Below are 10 crystals that contain ruthenium. Their Debye temperature and shear modulus come from calculations with PET-MAD-S 1.6 in UPET 0.3.1. The column with the mean atomic mass needs no calculation. The formula is enough to find it.

```json
[
  {"crystal": "In2Ru (P4/mmm)", "mean atomic mass (u)": 110.24, "elastic Debye temperature (K)": 308.5, "shear modulus (GPa)": 57},
  {"crystal": "RuSb2 (Pnnm)", "mean atomic mass (u)": 114.86, "elastic Debye temperature (K)": 363.3, "shear modulus (GPa)": 84},
  {"crystal": "Ga2Ru (P4/mmm)", "mean atomic mass (u)": 80.17, "elastic Debye temperature (K)": 391.8, "shear modulus (GPa)": 73},
  {"crystal": "RuAs2 (Pnnm)", "mean atomic mass (u)": 83.64, "elastic Debye temperature (K)": 480.8, "shear modulus (GPa)": 116},
  {"crystal": "AlRu3 (Immm)", "mean atomic mass (u)": 82.55, "elastic Debye temperature (K)": 488.4, "shear modulus (GPa)": 125},
  {"crystal": "Al4Rh3Ru (Im-3m)", "mean atomic mass (u)": 64.72, "elastic Debye temperature (K)": 525.9, "shear modulus (GPa)": 115},
  {"crystal": "Al4RhRu3 (Im-3m)", "mean atomic mass (u)": 64.26, "elastic Debye temperature (K)": 527.5, "shear modulus (GPa)": 115},
  {"crystal": "HfTiRu2O8 (P2/m)", "mean atomic mass (u)": 46.37, "elastic Debye temperature (K)": 544.1, "shear modulus (GPa)": 92},
  {"crystal": "RuP2 (Pnnm)", "mean atomic mass (u)": 54.34, "elastic Debye temperature (K)": 595.0, "shear modulus (GPa)": 122},
  {"crystal": "TiCrRu2O8 (P2/m)", "mean atomic mass (u)": 35.83, "elastic Debye temperature (K)": 696.7, "shear modulus (GPa)": 121}
]
```

There is a trend in the table. Crystals with a higher mean atomic mass tend to have a lower Debye temperature. An exception is RuSb2. Its mean atomic mass is higher than that of In2Ru, at 114.86 u against 110.24 u. Its Debye temperature is higher, though, at 363.3 K against 308.5 K. TiCrRu2O8 has the highest Debye temperature in the table, at 696.7 K. In2Ru has the lowest Debye temperature, at 308.5 K. We can follow one element down its group: RuP2 595.0 K, RuAs2 480.8 K, RuSb2 363.3 K. The Debye temperature drops from each crystal to the next.